Using UPET with PET-MAD-S 1.6, I calculated the elastic constant C44, volume per atom and elastic constant C13 of 14 crystals of three elements, as listed below.

```json
[
  {"crystal": "Zr3Si3N8 (R-3m)", "C44 (GPa)": 111, "volume per atom (Å³)": 11.1, "C13 (GPa)": 139},
  {"crystal": "Zr2RuN (P6_3/mmc)", "C44 (GPa)": 59, "volume per atom (Å³)": 15.2, "C13 (GPa)": 130},
  {"crystal": "Nb3Al3C5 (P6_3/mmc)", "C44 (GPa)": 161, "volume per atom (Å³)": 11.3, "C13 (GPa)": 115},
  {"crystal": "HfTiN2 (P4/nmm)", "C44 (GPa)": 103, "volume per atom (Å³)": 10.7, "C13 (GPa)": 88},
  {"crystal": "InAuSb2 (P3m1)", "C44 (GPa)": 6, "volume per atom (Å³)": 31.8, "C13 (GPa)": 48},
  {"crystal": "Li8GeO6 (P6_3cm)", "C44 (GPa)": 63, "volume per atom (Å³)": 9.2, "C13 (GPa)": 46},
  {"crystal": "ZnPtSn2 (P-3m1)", "C44 (GPa)": 26, "volume per atom (Å³)": 21.2, "C13 (GPa)": 44},
  {"crystal": "SnPb6Se7 (R-3m)", "C44 (GPa)": 36, "volume per atom (Å³)": 29.3, "C13 (GPa)": 39},
  {"crystal": "Al2HgS4 (I-4)", "C44 (GPa)": 34, "volume per atom (Å³)": 22.8, "C13 (GPa)": 36},
  {"crystal": "SiPbAs2 (I-42d)", "C44 (GPa)": 16, "volume per atom (Å³)": 25.5, "C13 (GPa)": 36},
  {"crystal": "Ba2HF3 (R3m)", "C44 (GPa)": 25, "volume per atom (Å³)": 19.9, "C13 (GPa)": 31},
  {"crystal": "Al4Sb3As (R3m)", "C44 (GPa)": 27, "volume per atom (Å³)": 27.8, "C13 (GPa)": 28},
  {"crystal": "KClF2 (R-3m)", "C44 (GPa)": 13, "volume per atom (Å³)": 17.3, "C13 (GPa)": 20},
  {"crystal": "K2IBr (P4/mmm)", "C44 (GPa)": 11, "volume per atom (Å³)": 35.7, "C13 (GPa)": 7}
]
```

Nb3Al3C5 had the highest elastic constant C44 in the table (161 GPa), and InAuSb2 had the lowest elastic constant C44 (6 GPa). There was a general tendency for a higher elastic constant C44 to go with a smaller volume per atom. This did not hold for SnPb6Se7 compared with KClF2. With a higher elastic constant C44 of 36 GPa against 13 GPa, SnPb6Se7 still had a larger volume per atom, 29.3 Å³ against 17.3 Å³. The comparison of Nb3Al3C5 with Li8GeO6 was one more case that did not follow the trend. The elastic constant C44 was higher for Nb3Al3C5, at 161 GPa compared with 63 GPa for Li8GeO6, yet the volume per atom of Nb3Al3C5 was larger, at 11.3 Å³ compared with 9.2 Å³. For the 3 crystals that contain nitrogen, the elastic constant C44 averaged 91 GPa, compared with 38 GPa for the remaining ones.